Table of minimum direct gaps for crystals that contain selenium

The table below covers 17 crystals that contain selenium. Its columns give the minimum direct gaps. None of these values was measured. They come from LDA calculations in SIESTA. The structures used here come from an earlier relaxation with r2SCAN+D3(BJ). No calculation is behind the mean atomic mass. You can read it off the formula.

| crystal | minimum direct gap (eV) | mean atomic mass (u) |
|---|---|---|
| In4Se3S (P3m1) | 0.284 | 91.03 |
| In4SeS3 (P-3m1) | 0.557 | 79.30 |
| PtSnSe4 (P2/m) | 0.593 | 104.95 |
| GaInSeS (R3m) | 0.671 | 73.89 |
| Hf2Se3S (Pm) | 0.684 | 104.33 |
| ZrHf2Se4S2 (Cm) | 0.704 | 92.02 |
| Ga7InSe7S (P3m1) | 0.740 | 74.23 |
| WMoTeSe3 (P3m1) | 0.751 | 107.38 |
| AgSbP2Se6 (C2) | 1.047 | 76.54 |
| W4Se5S3 (P3m1) | 1.078 | 102.20 |
| W3MoSeS7 (P3m1) | 1.124 | 79.24 |
| InSe (C2/m) | 1.167 | 96.90 |
| Mo4Se7S (Pm) | 1.209 | 80.72 |
| Mo2Se3S (P2/m) | 1.297 | 76.81 |
| WMoSe4 (C2/m) | 1.377 | 99.28 |
| W4Se5S3 (Cm) | 1.414 | 102.20 |
| W4Se7S (Cm) | 1.483 | 110.02 |

Knowing the minimum direct gap of a crystal in this table does not tell you much about its mean atomic mass. The mean minimum direct gap is 1.205 eV for the 6 crystals that contain tungsten. It is 0.814 eV for all the others.